For 8 crystals of space group Cmmm, shear modulus and volume per atom were calculated with VASP at the PBE level, and the results are collected below.

```
crystal   shear modulus (GPa)  volume per atom (Å³)
SiGeO4                 157.17                   8.9
Ir2RuWO8                89.71                  11.1
ZrHf3N4                153.57                  11.8
HfWO4                   82.56                  12.2
MgZnO2                  35.89                  12.8
YNbO4                   76.03                  13.5
TaAl                    64.58                  16.8
ZnAg3                   27.13                  17.1
```

As a rule, a higher shear modulus goes along with a smaller volume per atom in this table. Against this trend, ZrHf3N4 has a higher shear modulus than Ir2RuWO8 (153.57 GPa and 89.71 GPa), but its volume per atom of 11.8 Å³ is larger than the 11.1 Å³ of Ir2RuWO8. The highest shear modulus in the table belongs to SiGeO4, at 157.17 GPa, and the lowest to ZnAg3, at 27.13 GPa. With PBE, calculated volumes tend to be slightly too large, and densities accordingly slightly too low.